Set out below are the elastic constant C44, bulk modulus and formation energy of 10 crystals that contain mercury. Every value was calculated with UPET, using PET-MAD-S 1.6.

| crystal | structure | C44 (GPa) | bulk modulus (GPa) | formation energy (eV/atom) |
|---|---|---|---|---|
| Hg2PbP2 | P-4m2 | 9.60 | 65 | 0.31 |
| CuHg | CsCl type | 36.99 | 101 | 0.19 |
| BeHgS2 | P4/mmm | 46.23 | 87 | -0.07 |
| Hg2PBr | R3m | 6.53 | 33 | -0.18 |
| Zn2HgSn3P6 | P-4m2 | 48.75 | 66 | -0.18 |
| Hg5Te2Se2S | R3m | 10.80 | 43 | -0.21 |
| ZnCdHg4Te4S2 | P3m1 | 13.07 | 44 | -0.32 |
| Li2HgSn | F-43m | 31.49 | 42 | -0.35 |
| CdHgTeSe | R3m | 11.60 | 42 | -0.45 |
| CaHgF3 | R3c | 23.66 | 57 | -2.82 |

- No crystal in the table exceeds Zn2HgSn3P6 in elastic constant C44 (48.75 GPa), and none falls below Hg2PBr (6.53 GPa).
- In most cases, the crystal with the higher bulk modulus of a given pair is also the one with the higher elastic constant C44.
- Compare Hg2PbP2 with Li2HgSn: the bulk modulus is higher for Hg2PbP2 (65 GPa, against 42 GPa), whereas the elastic constant C44 is lower (9.60 GPa, against 31.49 GPa).
- Those crystals that contain tellurium, 3 in number, average 11.82 GPa in elastic constant C44, whereas the rest average 29.04 GPa.